## Table of formation energy, volume per atom and density for crystals of space group P-3m1

Calculated values of formation energy, volume per atom and density are given below for 11 crystals of space group P-3m1. All were obtained with AM05 in VASP.

| crystal | formation energy (eV/atom) | volume per atom (Å³) | density (g/cm³) |
|---|---|---|---|
| In4CoCu7 | 0.06 | 14.276 | 9.335 |
| Mg3Sb2 | -0.34 | 25.894 | 4.059 |
| TiNb2N3 | -1.36 | 10.052 | 7.591 |
| Al3Pd2 | -0.77 | 15.747 | 6.196 |
| Mg3As2 | -0.57 | 21.066 | 3.512 |
| Ti2TaC3 | -0.84 | 10.254 | 8.440 |
| Zr2HfC3 | -0.93 | 12.516 | 8.778 |
| Cu5AuSn6 | -0.09 | 18.932 | 8.968 |
| Mg3Bi2 | -0.20 | 27.676 | 5.890 |
| HfNb2C3 | -0.71 | 11.433 | 9.691 |
| SrCd2As2 | -0.60 | 25.302 | 6.068 |

A higher formation energy mostly goes with a larger volume per atom. One departure from this is found for In4CoCu7 compared with SrCd2As2. The formation energy is higher for In4CoCu7 (0.06 eV/atom against -0.60 eV/atom), but the volume per atom is smaller (14.276 Å³ against 25.302 Å³).

A mean volume per atom of 24.879 Å³ is obtained for the 3 crystals that contain magnesium, compared with 14.814 Å³ for the rest. A steady increase of the volume per atom is seen when one element is replaced by the next in its group: Mg3As2 21.066 Å³, Mg3Sb2 25.894 Å³, Mg3Bi2 27.676 Å³.